## Calculated ionisation energy and band gap of sheets that contain hafnium

The following table holds calculated values. It gives the ionisation energy and band gap for 17 sheets that contain hafnium. The calculations used HSE06@PBE in GPAW 26.7.0. The crystal structures had been relaxed beforehand with a different method, PBE+D3(BJ).

```
crystal                       form  ionisation energy (eV)  band gap (eV)
HfO2                  single layer                    9.14          6.723
HfBrN                 single layer                    6.81          3.364
Zr2HfS6               single layer                    6.91          2.078
HfS2        turned 180°, S over Hf                    6.88          2.041
HfS3                      2 layers                    6.45          2.015
ZrHf2S6                   2 layers                    6.88          2.006
Zr3HfS8                   2 layers                    6.92          1.995
ZrHfS4                    3 layers                    6.87          1.917
Hf4Se3S5                  3 layers                    6.37          1.560
Hf4Se5S3              single layer                    6.13          1.468
ZrHf2Se3S3                3 layers                    6.16          1.399
Hf2Se3S               single layer                    6.09          1.399
HfSnSe4               single layer                    6.22          1.323
Hf3Se5S                   2 layers                    5.99          1.272
HfSe2                     3 layers                    5.87          1.157
HfSn2Se6              single layer                    6.30          1.004
HfSn3Se8                  2 layers                    6.42          0.809
```

Among these crystals, the band gap is largest for HfO2 (6.723 eV). It is smallest for HfSn3Se8 (0.809 eV). The table shows a tendency. The band gap mostly grows with the ionisation energy. HfSn3Se8 and Hf2Se3S form an exception. HfSn3Se8 has the higher ionisation energy of the two, with 6.42 eV against 6.09 eV. Its band gap, however, is smaller, with 0.809 eV against 1.399 eV. The comparison of Zr3HfS8 with HfBrN also runs against the tendency. The ionisation energy is 6.92 eV for Zr3HfS8 and 6.81 eV for HfBrN, so it is higher for Zr3HfS8. The band gap is 1.995 eV for Zr3HfS8 and 3.364 eV for HfBrN, so it is smaller for Zr3HfS8.